This table holds calculated electron affinity and minimum direct gap for 17 films with (010) faces. The method is r2SCAN, and the program is VASP.

```
crystal	crystal structure	film	electron affinity (eV)	minimum direct gap (eV)
BaSnS2(010)	P2_1/c	12.1 Å	1.7	2.36
MgSiN2(010)	Pna2_1	6.5 Å	2.4	3.54
Sc2HfGeO7(010)	Cm	8.8 Å	2.6	4.45
YNbO4(010)	C2/c	5.5 Å	2.9	4.55
SnPb4Te2S3(010)	I4mm	6.2 Å	3.0	0.81
Ca2PbO4(010)	Pbam	9.7 Å	3.3	2.27
Cd2Pb3Se5(010)	C2/m	6.0 Å	3.4	1.63
Al2AsN(010)	Cm	5.4 Å	3.4	1.46
Al2In3As3P2(010)	Cm	4.1 Å	3.6	2.31
Al2PN(010)	Cm	5.2 Å	3.6	2.34
Al4As3P(010)	Cm	7.9 Å	3.7	2.13
Sc2Ge2Te4Se(010)	Cm	11.5 Å	3.8	1.45
CdP2(010)	Pna2_1	11.0 Å	3.8	1.09
Pb3TeSe2(010)	C2/c	13.2 Å	3.9	1.02
AlGa4As5(010)	Cm	8.1 Å	4.0	1.55
Al2InSb3(010)	Imm2	13.3 Å	4.1	1.50
OsP2(010)	Pnnm	11.8 Å	4.8	0.77
```

Crystals with a larger electron affinity mostly have a smaller minimum direct gap. Compare Al4As3P(010) and SnPb4Te2S3(010). The electron affinity of Al4As3P(010) is larger, 3.7 eV against 3.0 eV, but its minimum direct gap is larger: 2.13 eV against 0.81 eV. YNbO4(010) against BaSnS2(010) is another exception. YNbO4(010) has the larger electron affinity, 2.9 eV against 1.7 eV, yet its minimum direct gap is larger: 4.55 eV against 2.36 eV. The minimum direct gap ranges from 0.77 eV for OsP2(010) up to 4.55 eV for YNbO4(010). The 3 crystals that contain oxygen have a mean minimum direct gap of 3.76 eV. The others average 1.71 eV.